# Computed values of band gaps for crystals that contain oxygen

My calculations with PBEsol in Quantum ESPRESSO gave the band gaps of the 10 crystals that contain oxygen shown in the table. Before these calculations, I had relaxed the crystal structures with PBE. The column with the mean atomic mass only depends on the formula, so it is not a calculated result.

```
crystal      structure  band gap (eV)  mean atomic mass (u)
WSnO5               Pm          0.623                 54.65
NbWO4             Cmmm          0.000                 56.79
BiVO4            P-4m2          0.000                 53.99
ZrPbSeO2        P4/mmm          0.956                 81.88
SrCoCO2         P4/mmm          0.000                 38.11
VO2           P4_2/mnm          0.000                 27.65
Ba7CaZr8O24      Pm-3m          3.103                 52.88
NaTaO3            Pnma          2.581                 50.39
Ca2ZrSnO6       P4/mmm          2.545                 38.61
Na2CuO2           Immm          0.000                 28.30
```

I found that SrCoCO2 and Ca2ZrSnO6 are very close in mean atomic mass, with 38.11 u and 38.61 u, while the band gap is 0.000 eV for the first and 2.545 eV for the second. Comparing the mean atomic mass with the band gap, I did not see a consistent pattern in these crystals. The 3 crystals that contain zirconium have a mean band gap of 2.201 eV, while the others have a mean of 0.458 eV. Band gaps calculated with PBEsol are usually smaller than measured ones.